The table holds calculated maximum atomic spin moment and density of states near the Fermi level of 6 single layers. Method: LDA. Program: Quantum ESPRESSO. Before these calculations, the structures had been relaxed with PBE+D3(BJ).

```
crystal,max. spin moment of an atom (μB),DOS within 0.2 eV of the Fermi level (states/eV per atom)
VAsBr,0.7,1.11
VClO,1.5,0.91
VSe2,0.0,0.85
VS2,0.0,0.79
TaVTe4,0.9,0.68
TiPS3,0.4,0.58
```

In this table, the density of states near the Fermi level does not follow the maximum atomic spin moment in any clear way.